## Calculated mean nearest-neighbour distance, elastic constant C44, birefringence and Young's modulus for crystals of space group I4/mmm

I calculated the mean nearest-neighbour distance, elastic constant C44, birefringence and Young's modulus for 8 crystals of space group I4/mmm with PBE, using VASP, and put the results in the table below.

| crystal | mean nearest-neighbour distance (Å) | C44 (GPa) | birefringence, extraordinary less ordinary index | Young's modulus (GPa) |
|---|---|---|---|---|
| CsRb3I2Br2 | 3.6340 | 3.26 | -0.0062 | 13 |
| CsK3I2Br2 | 3.4771 | 3.57 | -0.0093 | 14 |
| CsRb3H2Br2 | 3.3779 | 4.49 | 0.0031 | 16 |
| Na4BrCl3 | 2.8513 | 11.52 | -0.0003 | 34 |
| SrCa2F6 | 2.4222 | 27.38 | 0.0023 | 90 |
| Ba2ZrO4 | 2.2788 | 45.69 | 0.0283 | 144 |
| Ba2HfO4 | 2.2706 | 46.24 | 0.0239 | 152 |
| Ba2SnO4 | 2.2634 | 42.96 | 0.0239 | 130 |

At the top end for elastic constant C44 is Ba2HfO4 with 46.24 GPa. At the bottom is CsRb3I2Br2 with 3.26 GPa. The order by elastic constant C44 matches the order by Young's modulus exactly for every crystal in the table. The 3 crystals that contain oxygen have a mean elastic constant C44 of 44.96 GPa. The rest come to 10.04 GPa.